The following table gathers calculated density, volume per atom and Poisson's ratio for 13 crystals that contain phosphorus. The calculations were performed in MACE 0.3.16 at the MACE-MPA-0 level. The mean atomic mass is not a result of the calculations but follows directly from the chemical formula.

```json
[
  {"crystal": "Sc2AlGaP4 (P3m1)", "mean atomic mass (u)": 38.8, "density (g/cm³)": 2.73, "volume per atom (Å³)": 23.6, "Poisson's ratio": 0.3577},
  {"crystal": "NiPO4 (P3_121)", "mean atomic mass (u)": 25.6, "density (g/cm³)": 2.97, "volume per atom (Å³)": 14.3, "Poisson's ratio": 0.2269},
  {"crystal": "B3PN2 (Cmc2_1)", "mean atomic mass (u)": 15.2, "density (g/cm³)": 3.10, "volume per atom (Å³)": 8.2, "Poisson's ratio": 0.2710},
  {"crystal": "Ca2SnPBr3 (P4/mmm)", "mean atomic mass (u)": 67.1, "density (g/cm³)": 3.68, "volume per atom (Å³)": 30.2, "Poisson's ratio": 0.2932},
  {"crystal": "Ga2B3P5 (Imm2)", "mean atomic mass (u)": 32.7, "density (g/cm³)": 3.71, "volume per atom (Å³)": 14.6, "Poisson's ratio": 0.2758},
  {"crystal": "MgZr2P3Cl (P4/mmm)", "mean atomic mass (u)": 47.9, "density (g/cm³)": 3.90, "volume per atom (Å³)": 20.4, "Poisson's ratio": 0.2453},
  {"crystal": "Al3GaInAs3P2 (Cm)", "mean atomic mass (u)": 55.2, "density (g/cm³)": 3.92, "volume per atom (Å³)": 23.4, "Poisson's ratio": 0.3056},
  {"crystal": "In3SbP2 (P3m1)", "mean atomic mass (u)": 88.0, "density (g/cm³)": 4.94, "volume per atom (Å³)": 29.6, "Poisson's ratio": 0.3306},
  {"crystal": "Ga2In4SbAs2P3 (Cm)", "mean atomic mass (u)": 80.3, "density (g/cm³)": 4.95, "volume per atom (Å³)": 26.9, "Poisson's ratio": 0.3069},
  {"crystal": "Ga4SbAs2P (Pmm2)", "mean atomic mass (u)": 72.7, "density (g/cm³)": 4.97, "volume per atom (Å³)": 24.3, "Poisson's ratio": 0.2741},
  {"crystal": "GaIn2As2P (Imm2)", "mean atomic mass (u)": 80.0, "density (g/cm³)": 5.01, "volume per atom (Å³)": 26.5, "Poisson's ratio": 0.3057},
  {"crystal": "In4Sb3P (Amm2)", "mean atomic mass (u)": 106.9, "density (g/cm³)": 5.28, "volume per atom (Å³)": 33.6, "Poisson's ratio": 0.3217},
  {"crystal": "Nb2AsP (P-6m2)", "mean atomic mass (u)": 72.9, "density (g/cm³)": 7.40, "volume per atom (Å³)": 16.4, "Poisson's ratio": 0.2476}
]
```

The Poisson's ratio is highest for Sc2AlGaP4, with 0.3577, and lowest for NiPO4, with 0.2269. In most cases, the crystal with the higher Poisson's ratio of a given pair is also the one with the larger volume per atom. The tendency does not hold for Sc2AlGaP4 and Ca2SnPBr3. Although the Poisson's ratio of Sc2AlGaP4 is higher (0.3577 as against 0.2932), its volume per atom of 23.6 Å³ is smaller than the 30.2 Å³ of Ca2SnPBr3.